### Net spin moment per atom and density of states near the Fermi level: values for crystals that contain oxygen

The following entries cover 12 crystals that contain oxygen. Their net spin moment per atom and density of states near the Fermi level are calculated values, obtained with WC in Quantum ESPRESSO. The crystal structures had previously been relaxed with PBEsol. The mean atomic mass requires no calculation beyond the formula itself.

```
crystal           structure  mean atomic mass (u)  net moment per atom (μB)  DOS within 0.2 eV of the Fermi level (states/eV per atom)
V2RuBiO6                 R3                 50.79                      0.01                                                      0.900
ScFeO3                  R3c                 29.76                      0.50                                                      0.712
TiNbO4                P-4m2                 34.13                      0.15                                                      0.704
TiNbO4                I-4m2                 34.13                      0.09                                                      0.580
SrCaRu2O6             I-42m                 42.58                      0.31                                                      0.574
BaCoSeO                Cmcm                 72.81                      0.73                                                      0.561
LaRu2BiO6               R32                 64.60                      0.20                                                      0.526
VO2                  rutile                 27.65                      0.33                                                      0.495
Li2NbOsO6               R-3                 39.30                      0.19                                                      0.443
Sr2RhO4              I4/mmm                 48.88                      0.15                                                      0.438
La2TiGaO6            P4/mmm                 49.14                      0.06                                                      0.332
LaMnO3     cubic perovskite                 48.37                      0.70                                                      0.233
```

No consistent connection between the density of states near the Fermi level and the net spin moment per atom can be seen among these crystals. The 3 crystals that contain titanium have a mean net spin moment per atom of 0.10 μB, against 0.35 μB for the others. Close agreement in density of states near the Fermi level between ScFeO3 and TiNbO4 (P-4m2) (0.712 states/eV per atom against 0.704 states/eV per atom) is not matched in net spin moment per atom, where the values are 0.50 μB and 0.15 μB. At one end of the range stands BaCoSeO, with a net spin moment per atom of 0.73 μB. At the other stands V2RuBiO6, with 0.01 μB. Calculations of this kind do not show whether all of these crystals can be made, and some exist only on paper.